The table lists the formation energy and band gap of 6 crystals of space group R-3m, which we calculate with RPBE+D3 in GPAW.

```
crystal,formation energy (eV/atom),band gap (eV)
BP,-0.39,0.84
AlP,-0.37,0.73
B6P,-0.33,2.48
GaP,-0.33,0.90
InP,-0.20,0.64
B6Sb,-0.01,2.09
```

The table places B6P at the top in band gap, with 2.48 eV, and InP at the bottom, with 0.64 eV. Across the table, the formation energy gives no clear guide to the band gap. The band gap in the series BP 0.84 eV, AlP 0.73 eV, GaP 0.90 eV, InP 0.64 eV rises at some steps and falls at others. For the 3 crystals that contain boron, the mean band gap is 1.80 eV, while the remaining crystals average 0.76 eV.